We report here the density, mean nearest-neighbour distance and effective hole mass of 10 crystals that contain selenium, as calculated at the r2SCAN+D3(BJ) level in VASP. The column for mean atomic mass requires no calculation, since it is fixed by the formula of each crystal.

| crystal | structure | density (g/cm³) | mean nearest-neighbour distance (Å) | hole mass (mₑ) | mean atomic mass (u) |
|---|---|---|---|---|---|
| Sb4Te4SeS | Cm | 6.109 | 2.88 | 0.27 | 110.85 |
| Bi6Te3Se2S4 | Cm | 7.200 | 2.85 | 0.79 | 128.19 |
| In8Te2Se3S3 | Cm | 5.205 | 2.63 | 0.26 | 94.18 |
| GaIn3Te2SeS | Cm | 5.277 | 2.63 | 0.24 | 97.55 |
| HfSeS | P2/m | 6.753 | 2.58 | 0.30 | 96.51 |
| Mo3TeSe5 | Cm | 7.002 | 2.54 | 0.99 | 90.03 |
| Al5Ga2InTe3Se5 | Pm | 4.364 | 2.50 | 0.40 | 72.93 |
| Al5Ga3Te3Se3S2 | Pm | 4.074 | 2.45 | 0.32 | 64.24 |
| GeSn3Se4S4 | P1 | 4.186 | 2.38 | 0.59 | 72.74 |
| Al2Ga4Se3S3 | Cm | 3.988 | 2.35 | 0.48 | 55.50 |

Of the crystals considered, Sb4Te4SeS has the largest mean nearest-neighbour distance, at 2.88 Å, whereas Al2Ga4Se3S3, at 2.35 Å, has the smallest. Crystals with a larger mean nearest-neighbour distance generally have a higher mean atomic mass as well. This tendency is not without exceptions. Sb4Te4SeS has a larger mean nearest-neighbour distance than Bi6Te3Se2S4 (2.88 Å against 2.85 Å), yet its mean atomic mass is lower (110.85 u against 128.19 u). These calculations cannot establish whether every crystal considered here can actually be synthesised. Some are known only as hypothetical structures.